Calculated volume per atom and longitudinal speed of sound for crystals that contain tantalum

Entries: 10 crystals that contain tantalum. For each, volume per atom and longitudinal speed of sound as calculated with SevenNet-l3i5 (SevenNet).

| crystal | structure | volume per atom (Å³) | longitudinal speed of sound (km/s) |
|---|---|---|---|
| ScTaSi2O8 | I-4m2 | 10.65 | 8.3 |
| Ta3NbC4 | P2/c | 11.30 | 6.5 |
| Ta7CrN8 | P-3m1 | 10.74 | 5.9 |
| Ta8Ag2O21 | C2/m | 11.67 | 5.9 |
| Ta2W2Si7Ge | Imm2 | 14.44 | 5.8 |
| Ta2WN3 | R32 | 10.49 | 5.7 |
| TaNbC | P3m1 | 14.19 | 5.6 |
| TaAlPb2O6 | P4/mmm | 12.59 | 5.6 |
| Ta2C | CdI2 type | 14.03 | 5.1 |
| YTaS4 | C2/c | 22.02 | 4.6 |

Of all entries, YTaS4 has the largest volume per atom and Ta2WN3 the smallest (22.02 Å³ and 10.49 Å³). In most rows a higher longitudinal speed of sound goes with a smaller volume per atom. Ta3NbC4 and Ta2WN3 go against the trend. Longitudinal speed of sound: 6.5 km/s and 5.7 km/s. Volume per atom: 11.30 Å³ and 10.49 Å³, so the volume per atom of Ta3NbC4 is larger. Ta2W2Si7Ge against TaAlPb2O6 is a further case. The longitudinal speed of sound of Ta2W2Si7Ge is higher (5.8 km/s against 5.6 km/s), while its volume per atom, at 14.44 Å³, is larger than the 12.59 Å³ found for TaAlPb2O6.